Calculations with PBEsol in VASP have now been completed for 11 nitrogen interstitials, and the table presents the resulting density of states near the Fermi level and maximum shift of a host atom.

| crystal | crystal structure | defect | DOS within 0.4 eV of the Fermi level (states/eV per atom) | max. shift of a host atom (Å) |
|---|---|---|---|---|
| Ru | fcc | N interstitial, cell of 28 atoms | 0.953 | 0.1 |
| PdPtTe2 | P-3m1 | N interstitial, cell of 37 atoms | 0.521 | 0.7 |
| MoAs | P6_3/mmc | N interstitial, cell of 33 atoms | 0.462 | 0.4 |
| BaSn3 | P6_3/mmc | N interstitial, cell of 25 atoms | 0.420 | 0.4 |
| Zr2InC | P6_3/mmc | N interstitial, cell of 33 atoms | 0.361 | 0.4 |
| Al5Ag2 | R-3m | N interstitial, cell of 29 atoms | 0.339 | 0.2 |
| Sb | R-3m | N interstitial, cell of 33 atoms | 0.331 | 0.8 |
| HfTaN2 | P-6m2 | N interstitial, cell of 37 atoms | 0.295 | 0.3 |
| HfN | rock salt | N interstitial, cell of 33 atoms | 0.280 | 0.3 |
| ScN | rock salt | N interstitial, cell of 33 atoms | 0.158 | 0.6 |
| Al4PN3 | Amm2 | N interstitial, cell of 33 atoms | 0.070 | 0.6 |

For these crystals, maximum shift of a host atom and density of states near the Fermi level appear to vary independently of each other.